Films with (001) faces: electron affinity and mean nearest-neighbour distance

Using VASP and PBEsol, we calculated the electron affinity and mean nearest-neighbour distance of 13 films with (001) faces, and the table that follows lists them for each crystal.

```json
[
  {"crystal": "RbCl(001)", "crystal structure": "rock salt", "film": "16.3 Å", "electron affinity (eV)": 1.256, "mean nearest-neighbour distance (Å)": 3.252},
  {"crystal": "KHgSe(001)", "crystal structure": "C2/m", "film": "7.2 Å", "electron affinity (eV)": 2.414, "mean nearest-neighbour distance (Å)": 2.926},
  {"crystal": "CaSe(001)", "crystal structure": "rock salt", "film": "5.9 Å", "electron affinity (eV)": 2.609, "mean nearest-neighbour distance (Å)": 2.893},
  {"crystal": "PbS(001)", "crystal structure": "rock salt", "film": "14.7 Å", "electron affinity (eV)": 3.626, "mean nearest-neighbour distance (Å)": 2.823},
  {"crystal": "NaCl(001)", "crystal structure": "rock salt", "film": "5.6 Å", "electron affinity (eV)": 1.739, "mean nearest-neighbour distance (Å)": 2.761},
  {"crystal": "PtSb2(001)", "crystal structure": "Pa-3", "film": "12.9 Å", "electron affinity (eV)": 4.539, "mean nearest-neighbour distance (Å)": 2.626},
  {"crystal": "CdBiS2Cl(001)", "crystal structure": "Pnma", "film": "6.3 Å", "electron affinity (eV)": 4.368, "mean nearest-neighbour distance (Å)": 2.599},
  {"crystal": "LuN(001)", "crystal structure": "rock salt", "film": "9.4 Å", "electron affinity (eV)": 3.183, "mean nearest-neighbour distance (Å)": 2.268},
  {"crystal": "Sc3In2N5(001)", "crystal structure": "–", "film": "11 Å, In at the surface", "electron affinity (eV)": 3.933, "mean nearest-neighbour distance (Å)": 2.230},
  {"crystal": "Zr2N2O(001)", "crystal structure": "Pnma", "film": "16.8 Å", "electron affinity (eV)": 4.087, "mean nearest-neighbour distance (Å)": 2.126},
  {"crystal": "TiO2(001)", "crystal structure": "Pbcn", "film": "9.8 Å", "electron affinity (eV)": 4.473, "mean nearest-neighbour distance (Å)": 1.830},
  {"crystal": "SiGeO4(001)", "crystal structure": "C2", "film": "19.0 Å", "electron affinity (eV)": 5.083, "mean nearest-neighbour distance (Å)": 1.650},
  {"crystal": "CO2(001)", "crystal structure": "P4_12_12", "film": "7.0 Å", "electron affinity (eV)": 3.826, "mean nearest-neighbour distance (Å)": 1.324}
]
```

There is a general tendency in the table for the electron affinity to decrease as the mean nearest-neighbour distance increases. Contrary to this tendency, PtSb2(001) has a larger mean nearest-neighbour distance than CO2(001) (2.626 Å against 1.324 Å), while its electron affinity is larger (4.539 eV against 3.826 eV).